For 14 crystals with the half-Heusler structure that contain bismuth, the density and lattice parameter a were calculated with PBE, using GPAW. The results are given in the following table.

| crystal | density (g/cm³) | a (Å) |
|---|---|---|
| ZrCoBi | 9.930 | 6.2165 |
| ScNiBi | 8.505 | 6.2501 |
| MgNiBi | 7.888 | 6.2648 |
| LuNiBi | 11.185 | 6.4059 |
| YNiBi | 8.692 | 6.4832 |
| LiMgBi | 5.644 | 6.5631 |
| LuPtBi | 12.925 | 6.6762 |
| YPdBi | 8.845 | 6.7211 |
| YPtBi | 10.702 | 6.7383 |
| CeCuBi | 8.879 | 6.7584 |
| LiCeBi | 7.419 | 6.8311 |
| CePdBi | 9.355 | 6.8641 |
| CePtBi | 11.130 | 6.8737 |
| LaPtBi | 10.646 | 6.9712 |

Of all entries, LaPtBi has the largest lattice parameter a (6.9712 Å) and ZrCoBi the smallest (6.2165 Å). The values of the lattice parameter a and of the density appear unrelated in this table. Averaged over the 4 crystals that contain nickel, the lattice parameter a is 6.3510 Å, against 6.7214 Å for the remaining crystals. Volumes from PBE tend to exceed measured values slightly, which makes the densities slightly low.